**Minimum direct gap, mean nearest-neighbour distance and electron affinity of films that contain cadmium**

Listed are 14 films that contain cadmium and their minimum direct gap, mean nearest-neighbour distance and electron affinity. The calculations used PBE and were carried out in the unnamed code.

| crystal | crystal structure | film | minimum direct gap (eV) | mean nearest-neighbour distance (Å) | electron affinity (eV) |
|---|---|---|---|---|---|
| ZnCd3Se2S2(010) | Cm | 10.4 Å | 1.5 | 2.4650 | 4.3 |
| CdF2(111) | fluorite | 6.3 Å | 3.5 | 2.3739 | 5.1 |
| BaCdPF(100) | P4/nmm | 13.1 Å | 1.1 | 2.6150 | 2.5 |
| CdSnTeSe(11-20) | R3m | 6.5 Å | 1.5 | 2.7582 | 3.6 |
| CdHgSeS(11-20) | P3m1 | 8.6 Å | 1.2 | 2.5579 | 4.6 |
| CdHgTeS(11-20) | R3m | 4.5 Å | 1.5 | 2.5725 | 4.0 |
| MgCdSe2(11-20) | R3m | 10.8 Å | 1.8 | 2.5812 | 4.1 |
| CdPbTe2(10-10) | R-3m | 7.8 Å | 0.8 | 2.9169 | 4.1 |
| Zn2CdO3(100) | Cmc2_1 | 5.1 Å | 1.5 | 1.9451 | 4.9 |
| CdS(11-20) | wurtzite | 12.6 Å | 1.6 | 2.5177 | 4.5 |
| MgZn3Cd2O6(10-10) | P31m | 10.2 Å | 1.1 | 1.9861 | 4.6 |
| CdHg2Te2Se(11-20) | P3m1 | 4.6 Å | 1.5 | 2.7056 | 3.8 |
| Cd5Te4Se(010) | R3m | 4.6 Å | 1.9 | 2.7314 | 3.6 |
| BeCdTeSe(11-20) | P3m1 | 10.4 Å | 1.7 | 2.3673 | 3.9 |

There is a broad trend in the table. A larger mean nearest-neighbour distance tends to go with a smaller electron affinity, though not in every case. Not every crystal fits. CdHgSeS(11-20) has the larger mean nearest-neighbour distance (2.5579 Å, against 2.3673 Å for BeCdTeSe(11-20)) but the larger electron affinity (4.6 eV, against 3.9 eV). At one end of the electron affinity column stands CdF2(111) with 5.1 eV. At the other end stands BaCdPF(100) with 2.5 eV.